**Computed band gaps of crystals that contain chlorine**

The following table summarizes calculated band gaps for 11 crystals that contain chlorine. The calculations employed vdW-DF-cx as implemented in VASP 6.6.1. Structural relaxation preceded the present calculations and was carried out with PBE+D3(BJ). The mean atomic mass is fixed by the chemical formula and therefore does not depend on the calculations.

```
crystal,structure,band gap (eV),mean atomic mass (u)
TiCl4,P2/c,2.33,38
ZrTiCl8,P2,2.40,42
ZrTiCl8,P-1,2.46,42
ZrCl4,P2/c,3.55,47
HfTiCl8,P2,2.35,51
NaSbBr2Cl2,Pm,1.78,63
TaSbP2Cl2,P-6m2,0.00,73
VWAs2Cl2,P-6m2,0.00,76
TaMoAs2Cl2,Cm,0.00,83
TaSbAs2Cl2,P-6m2,0.00,87
TaBi2SbCl2,P-6m2,0.00,132
```

With some exceptions, the crystals with a larger band gap show a lower mean atomic mass. This tendency is not without exceptions. Although ZrCl4 has the larger band gap (3.55 eV against 2.33 eV for TiCl4), its mean atomic mass of 47 u is higher than that of TiCl4, 38 u. Separating the 4 crystals that contain tantalum from the rest gives mean band gap values of 0.00 eV and 2.12 eV, respectively.

It should be borne in mind that such calculations do not indicate whether every crystal listed can be made. Some are known only on paper.